### Data memo: Young's modulus and effective hole mass of crystals with the half-Heusler structure

Calculations with PBEsol in GPAW gave the Young's modulus and effective hole mass shown below for 17 crystals with the half-Heusler structure.

```
crystal  Young's modulus (GPa)  hole mass (mₑ)
ZrCoP                   234.68            1.21
TiNiSi                  253.32            1.14
TiFeTe                  211.11            1.14
VCoSi                   285.48            0.69
TiRuTe                  157.38            0.61
ZrNiGe                  219.48            0.60
HfPdSi                  169.77            0.53
HfPtSi                  185.57            0.44
NbRhPb                  148.43            0.43
NbRhGe                  198.07            0.41
ZrPtGe                  171.99            0.40
HfPtGe                  174.14            0.34
LiGaC                   279.93            0.26
YNiSb                   156.28            0.26
LuNiP                   146.93            0.23
LiZnP                   132.00            0.22
LiZnSb                   72.76            0.11
```

ZrCoP has the largest effective hole mass in the table, 1.21 mₑ, and LiZnSb the smallest, 0.11 mₑ. As a rule, the effective hole mass is larger for the crystals whose Young's modulus is higher. The tendency does not hold for LiGaC and TiRuTe. Although LiGaC has the higher Young's modulus, 279.93 GPa against 157.38 GPa, its effective hole mass of 0.26 mₑ is smaller than the 0.61 mₑ of TiRuTe. The 3 crystals that contain titanium have a mean effective hole mass of 0.96 mₑ. The others average 0.44 mₑ.